This table brings together the distance to the site's neighbours, change in volume per atom and maximum gap near the Fermi level of 11 point defects in crystals that contain oxygen. The numbers come from calculations with PBE in GPAW.

| crystal | crystal structure | defect | mean distance to neighbours (Å) | change in volume (%) | max. gap near the Fermi level (eV) |
|---|---|---|---|---|---|
| ZrTiGe2O8 | Immm | Al-doped, cell of 36 atoms | 1.9594 | -0.14 | 1.51 |
| TiSi2SnO8 | Immm | Sb-doped, cell of 36 atoms | 2.0282 | 3.88 | 1.79 |
| Na2TaNbO6 | C2 | 16.7% Hg | 2.6153 | 4.45 | 1.96 |
| WO3 | P6/mmm | 16.7% Ta | 1.9775 | 1.68 | 0.71 |
| AlInO3 | R32 | 16.7% N | 2.0854 | 1.82 | 1.22 |
| SnSiO4 | I4_1/amd | 25% Ta | 2.1417 | 1.62 | 2.08 |
| CaCeZr2O7 | Imma | Sb-doped, cell of 44 atoms | 1.9903 | 0.35 | 1.55 |
| Sr2CaO3 | P-3m1 | 16.7% N, −2.4% biaxial strain in the (0001) plane | 2.5945 | 1.78 | 1.64 |
| AlAgO2 | R-3m | Pb-doped, cell of 28 atoms | 2.3325 | 2.41 | 1.45 |
| Mg3ZnO4 | C2/m | 12.5% N | 2.1464 | 1.28 | 2.27 |
| BaSrTi2O6 | Amm2 | 16.7% N | 1.9996 | 1.13 | 1.03 |

As a rule, though not without exceptions, a crystal with a larger distance to the site's neighbours in this table also has a larger change in volume per atom. An exception to this trend shows up with Sr2CaO3 with 16.7% N and Sb-doped TiSi2SnO8. Although Sr2CaO3 with 16.7% N has the larger distance to the site's neighbours of the two (2.5945 Å against 2.0282 Å), its change in volume per atom is smaller, at 1.78 % against 3.88 %. The mean distance to the site's neighbours is 1.9957 Å among the 3 crystals that contain titanium and 2.2355 Å among the rest.